The table lists surface energy, minimum direct gap and mean nearest-neighbour distance for 9 films that contain phosphorus. All values were obtained from PBEsol calculations in VASP.

| crystal | crystal structure | film | surface energy (J/m²) | minimum direct gap (eV) | mean nearest-neighbour distance (Å) |
|---|---|---|---|---|---|
| In3Sb2P(010) | Imm2 | 13.4 Å | 0.4 | 0.33 | 2.64 |
| Al3In2AsP4(100) | Imm2 | 6.0 Å | 0.9 | 0.77 | 2.40 |
| In2AsP(11-20) | R3m | 8.5 Å | 0.6 | 1.05 | 2.55 |
| AlGaPN(11-20) | P3m1 | 8.6 Å | 0.4 | 1.07 | 2.00 |
| GaIn4As2P3(11-20) | R3m | 8.3 Å | 0.6 | 1.15 | 2.50 |
| Ga2AsP(11-20) | R3m | 11.8 Å | 0.8 | 1.39 | 2.36 |
| Ga3SbP2(11-20) | P3m1 | 4.0 Å | 0.5 | 1.68 | 2.35 |
| ZnP2(001) | P4_32_12 | 4.6 Å | 0.6 | 1.85 | 2.22 |
| Al2Ga2InP5(11-20) | R3m | 3.9 Å | 0.7 | 2.03 | 2.31 |

Crystals with a larger minimum direct gap tend to have a smaller mean nearest-neighbour distance. This does not hold for Ga3SbP2(11-20) and AlGaPN(11-20): Ga3SbP2(11-20) has the larger minimum direct gap (1.68 eV against 1.07 eV), but its mean nearest-neighbour distance is larger (2.35 Å against 2.00 Å). Among all entries, Al2Ga2InP5(11-20) has the largest minimum direct gap at 2.03 eV, while In3Sb2P(010) has the smallest at 0.33 eV.